PBEsol calculations in GPAW 26.7.0 gave the mean nearest-neighbour distance, Fermi velocity and net spin moment per atom listed here for 10 crystals of space group Cmmm that contain nickel. The column of mean atomic mass is taken from the formula alone.

| crystal | mean nearest-neighbour distance (Å) | mean atomic mass (u) | mean Fermi velocity (×10⁵ m/s) | net moment per atom (μB) |
|---|---|---|---|---|
| Fe3Ni | 2.417 | 57 | 2.817 | 1.9 |
| Co2NiCu | 2.435 | 60 | 2.604 | 1.0 |
| Co2NiRu | 2.509 | 69 | 2.901 | 0.8 |
| Co2NiPd | 2.512 | 71 | 3.119 | 1.1 |
| Co2NiRh | 2.523 | 70 | 3.089 | 1.1 |
| Co2NiPt | 2.527 | 93 | 3.226 | 1.1 |
| Ni3Pd | 2.535 | 71 | 2.448 | 0.6 |
| Ni3Pt | 2.543 | 93 | 2.444 | 0.5 |
| Fe2NiPt | 2.568 | 91 | 4.246 | 1.6 |
| Mn2NiPt | 2.606 | 91 | 3.870 | 2.1 |

At the extremes of net spin moment per atom stand Mn2NiPt with 2.1 μB and Ni3Pt with 0.5 μB. Crystals with a larger net spin moment per atom mostly have a higher Fermi velocity as well. The trend fails for Fe3Ni against Co2NiPd. With the larger net spin moment per atom (1.9 μB against 1.1 μB), Fe3Ni has the lower Fermi velocity (2.817 ×10⁵ m/s against 3.119 ×10⁵ m/s).